### A table of Debye temperature and band gap for crystals of space group Cm

In the following table, 8 crystals of space group Cm are compared by their Debye temperature and band gap, each value calculated with GFN1-xTB in tblite.

| crystal | elastic Debye temperature (K) | band gap (eV) |
|---|---|---|
| B3AsPN | 808.73 | 0.40 |
| Si4PbC5 | 682.16 | 1.77 |
| Si5GeSnC3 | 485.36 | 0.00 |
| Si11Sn | 473.23 | 0.38 |
| Si9Ge5 | 421.23 | 0.35 |
| Si8Ge3Sn | 380.50 | 0.17 |
| SiGe3 | 338.50 | 0.24 |
| SiGe8Sn | 294.45 | 0.00 |

Where the Debye temperature is higher, the band gap is mostly larger too. For Si5GeSnC3 and SiGe3 the tendency does not hold. With 485.36 K, the Debye temperature of Si5GeSnC3 is higher than the 338.50 K of SiGe3, yet its band gap, 0.00 eV, is smaller than 0.24 eV.